This page gives calculated ionisation energy, band gap and mean nearest-neighbour distance for 10 films with (11-20) faces. The calculations were done in GPAW at the r2SCAN level.

| crystal | crystal structure | film | ionisation energy (eV) | band gap (eV) | mean nearest-neighbour distance (Å) |
|---|---|---|---|---|---|
| MgCdSeS(11-20) | P3m1 | 4.2 Å | 6.61 | 3.243 | 2.431 |
| ZnCdTe2(11-20) | P3m1 | 4.4 Å | 5.86 | 2.873 | 2.613 |
| InP(11-20) | wurtzite | 4.1 Å | 5.80 | 2.281 | 2.484 |
| GaAlAs2(11-20) | R3m | 4.0 Å | 5.73 | 2.107 | 2.390 |
| NaBeAs(11-20) | P6_3/mmc | 5.7 Å | 4.67 | 1.633 | 2.356 |
| Cd2PCl(11-20) | P3m1 | 6.4 Å | 5.54 | 1.451 | 2.491 |
| GaInAs2(11-20) | R3m | 8.3 Å | 5.22 | 1.380 | 2.490 |
| BaAgAs(11-20) | P6_3/mmc | 4.5 Å | 3.45 | 1.017 | 2.785 |
| Al2SbP(11-20) | R3m | 12.4 Å | 5.13 | 0.928 | 2.429 |
| KCrS2(11-20) | R-3m | 5.4 Å | 3.55 | 0.307 | 2.503 |

Of all crystals in the table, MgCdSeS(11-20) has the highest ionisation energy (6.61 eV) and BaAgAs(11-20) the lowest ionisation energy (3.45 eV). There is a rough trend that the ionisation energy is higher where the band gap is larger. NaBeAs(11-20) and GaInAs2(11-20) go the other way. Although the band gap of NaBeAs(11-20) (1.633 eV) is larger than that of GaInAs2(11-20) (1.380 eV), the ionisation energy of NaBeAs(11-20) (4.67 eV) is lower than that of GaInAs2(11-20) (5.22 eV). The 3 crystals that contain cadmium have a mean ionisation energy of 6.00 eV, the others one of 4.79 eV.